Table of volume per atom, formation energy and elastic constant C12 for crystals of space group I-4m2

Below are 9 crystals of space group I-4m2 with their volume per atom, formation energy and elastic constant C12. The values come from PET-OMat-S calculations run in UPET.

```
crystal,volume per atom (Å³),formation energy (eV/atom),C12 (GPa)
AlSb2P3,25.98,0.1182,27.27
CoNiB2,7.93,-0.2934,217.04
Zn2HgS3,22.26,-0.5708,28.55
Ta2Nb2CN2,12.26,-0.8332,95.80
HfCoWSi2,15.11,-0.3184,196.84
Mn2HgTe3,33.53,-0.1157,17.79
AlGa2PN2,13.93,-0.5836,51.01
LaMnRuSi2,17.64,-0.7172,81.03
SrNiCuAs2,18.33,-0.5766,32.11
```

The volume per atom mostly runs against the elastic constant C12. A higher elastic constant C12 usually comes with a smaller volume per atom. Compare HfCoWSi2 with Ta2Nb2CN2. With 196.84 GPa against 95.80 GPa, HfCoWSi2 has the higher elastic constant C12. Its volume per atom, however, is larger, at 15.11 Å³ against 12.26 Å³. At one end of the elastic constant C12 column stands CoNiB2 with 217.04 GPa. At the other end stands Mn2HgTe3 with 17.79 GPa.

Such calculations leave open whether every one of these crystals can be made. Some of them exist only on paper.